## Iron-doped crystals that contain nitrogen: substitution energy and gap between filled and empty levels

Here are 6 iron-doped crystals that contain nitrogen with their substitution energy and gap between filled and empty levels. The values come from PBEsol calculations run in VASP 6.6.1.

```
crystal	crystal structure	defect	substitution energy (eV)	gap between filled and empty levels (eV)
ScAl2N3	P6_3mc	Fe-doped, cell of 36 atoms	3.75	0.9
AlBN2	P3m1	Fe-doped, −1.6% biaxial strain in the (0001) plane, cell of 36 atoms	3.90	0.6
GaAl3N4	P3m1	Fe-doped, cell of 32 atoms	2.30	0.5
AlGaIn2N4	P2_1	Fe-doped, cell of 32 atoms	2.11	0.4
Si2GeN4	Pm	Fe-doped, cell of 28 atoms	5.13	0.0
InN	wurtzite	Fe-doped, cell of 36 atoms	1.12	0.0
```

I don't see any clear relation between the gap between filled and empty levels and the substitution energy in this table. These are neutral defects, with energies given for atom exchange with the pure elements.